Calculations with PBE in VASP yield the volume per atom, maximum atomic spin moment and formation energy of the 9 crystals of space group Fm-3m in the table. Densities calculated with PBE are usually slightly too low, since the volumes are slightly larger than measured.

| crystal | volume per atom (Å³) | max. spin moment of an atom (μB) | formation energy (eV/atom) |
|---|---|---|---|
| Sc6Cr16Au7 | 17.36 | 3.06 | 0.178 |
| Mg2Fe21Ge6 | 13.68 | 3.04 | 0.174 |
| Zn2AlFe20C6 | 10.01 | 2.17 | 0.020 |
| Mn11Fe12C6 | 9.62 | 1.80 | 0.014 |
| Cr21Fe2C6 | 10.09 | 1.78 | -0.057 |
| Zr6Al16Ni6Ir | 15.35 | 0.00 | -0.676 |
| Hf3Ni20B6 | 10.40 | 0.00 | -0.454 |
| Sc6Al16Co6Ni | 15.16 | 0.00 | -0.570 |
| Ta6Be15Ni8 | 10.49 | 0.00 | -0.409 |

The maximum atomic spin moment and the formation energy tend to increase together across the table. The mean maximum atomic spin moment is 0.00 μB for the 4 crystals that contain nickel and 2.37 μB for all others.